### Values of longitudinal speed of sound and lattice parameter a for a set of crystals with the Heusler structure

For 12 crystals with the Heusler structure, I calculated the longitudinal speed of sound and lattice parameter a with PBEsol in the unnamed plane-wave code, and the results are in the table below.

```
crystal,longitudinal speed of sound (km/s),a (Å)
AlFe2Si,8.01,5.549
LiAl2Rh,6.49,5.981
Al2RhOs,6.12,5.963
RuWMo2,5.66,6.218
LiSc2Co,5.42,6.349
HfVMn2,5.32,5.963
MgScCu2,5.26,6.307
TaW2Mo,5.16,6.348
MgNi2Sn,5.12,6.093
LuMnRh2,4.51,6.312
PaInRu2,4.20,6.601
Ac2ZnPb,2.65,7.972
```

On the whole, the lattice parameter a falls as the longitudinal speed of sound rises in this table. Compare LiSc2Co with MgNi2Sn. The longitudinal speed of sound of LiSc2Co is higher (5.42 km/s against 5.12 km/s), and still its lattice parameter a of 6.349 Å is larger than that of MgNi2Sn, which is 6.093 Å.

Averaged over the 3 crystals that contain aluminium, the lattice parameter a comes to 5.831 Å. For the rest it is 6.463 Å. The largest lattice parameter a belongs to Ac2ZnPb (7.972 Å), while AlFe2Si has the smallest (5.549 Å).